### Notes on point defects in crystals that contain silicon: maximum shift of a host atom, outward shift of the neighbours and gap between filled and empty levels

We consider 6 point defects in crystals that contain silicon. Their maximum shift of a host atom, outward shift of the neighbours and gap between filled and empty levels were computed in GPAW 26.7.0 at the r2SCAN level and are listed below.

```
crystal   crystal structure                                      defect  max. shift of a host atom (Å)  mean outward shift of neighbours (Å)  gap between filled and empty levels (eV)
Mg8SiGe3              Pm-3m                Mg vacancy, cell of 23 atoms                           0.14                                 0.045                                      0.00
Si4SnC5                 I-4          C-on-Si antisite, cell of 40 atoms                           0.22                                −0.212                                      1.96
SiC                  P6_3mc  Si vacancy (site 3 of 3), cell of 47 atoms                           0.31                                 0.256                                      0.48
SiGe3O8                  C2   O vacancy (site 4 of 4), cell of 23 atoms                           0.47                                −0.288                                      4.55
SiGe                 P6_3mc  Ge vacancy (site 2 of 2), cell of 31 atoms                           0.17                                −0.136                                      0.00
ZrSiC2                  R3m         Si-on-Zr antisite, cell of 28 atoms                           0.24                                −0.193                                      1.56
```

The outward shift of the neighbours and the gap between filled and empty levels tend to move in opposite directions. Where the outward shift of the neighbours is larger, the gap between filled and empty levels is mostly smaller. Not every pair follows this. The Si vacancy in SiC has an outward shift of the neighbours of 0.256 Å, and the Ge vacancy in SiGe one of −0.136 Å. The gap between filled and empty levels of the Si vacancy in SiC is larger, however, at 0.48 eV compared with 0.00 eV.